For 11 crystals of space group C2, band gap and formation energy were computed with GPAW at the PBEsol level and are collected below.

| crystal | band gap (eV) | formation energy (eV/atom) |
|---|---|---|
| Ge4SnPb | 0.00 | 0.17 |
| Si5Ge2C3 | 0.45 | 0.13 |
| InAu4Sb | 0.00 | -0.03 |
| BiSbSe3 | 0.32 | -0.23 |
| TiWSi2Ge2 | 0.00 | -0.36 |
| Al6SbAs2P3 | 0.87 | -0.42 |
| Li2Ga2TeSe3 | 1.94 | -0.80 |
| TaNb3P4 | 0.00 | -1.10 |
| Li6HS2Cl | 3.15 | -1.11 |
| SiCO4 | 4.74 | -1.90 |
| HfSi2O6 | 5.09 | -2.91 |

The data show a tendency for band gap to be smaller where formation energy is higher. Compared with TaNb3P4, Si5Ge2C3 has a higher formation energy (0.13 eV/atom versus -1.10 eV/atom) and yet a larger band gap (0.45 eV versus 0.00 eV).

Among the 3 crystals that contain germanium, the mean band gap is 0.15 eV. For all others it is 2.01 eV. TaNb3P4 and Li6HS2Cl have nearly equal formation energies (-1.10 eV/atom and -1.11 eV/atom) but clearly different band gaps (0.00 eV and 3.15 eV).